### Density of states near the Fermi level and work function, computed for films with (11-20) faces

This table covers 9 films with (11-20) faces. Their density of states near the Fermi level and work function were calculated with rev-vdW-DF2 using VASP 6.6.1. The crystal structures had been relaxed with PBEsol before these calculations.

```
crystal           crystal structure                     film  DOS within 0.2 eV of the Fermi level (states/eV per atom)  work function (eV)
Cr2Mo5B14(11-20)                  –  11 Å, Cr at the surface                                                      0.469               5.740
MoB2(11-20)                       –  11 Å, Mo at the surface                                                      0.508               5.470
MoP(11-20)                  WC type                    8.0 Å                                                      0.938               4.775
ThHg2(11-20)                      –   7 Å, Hg at the surface                                                      1.000               4.318
NbN(11-20)                  WC type                    5.9 Å                                                      0.619               4.287
ZrB2(11-20)                       –   8 Å, Zr at the surface                                                      0.461               4.232
Th3In4Hg2(11-20)                  –   7 Å, In at the surface                                                      1.064               4.156
Sc2Zr3B10(11-20)                  –   8 Å, Sc at the surface                                                      0.410               3.957
Y(11-20)                        hcp                    9.0 Å                                                      1.940               3.186
```

The density of states near the Fermi level ranges from 0.410 states/eV per atom for Sc2Zr3B10(11-20) to 1.940 states/eV per atom for Y(11-20). The work function gives little guide to the density of states near the Fermi level here. A mean density of states near the Fermi level of 0.462 states/eV per atom holds for the 4 crystals that contain boron. For the remaining crystals it is 1.112 states/eV per atom.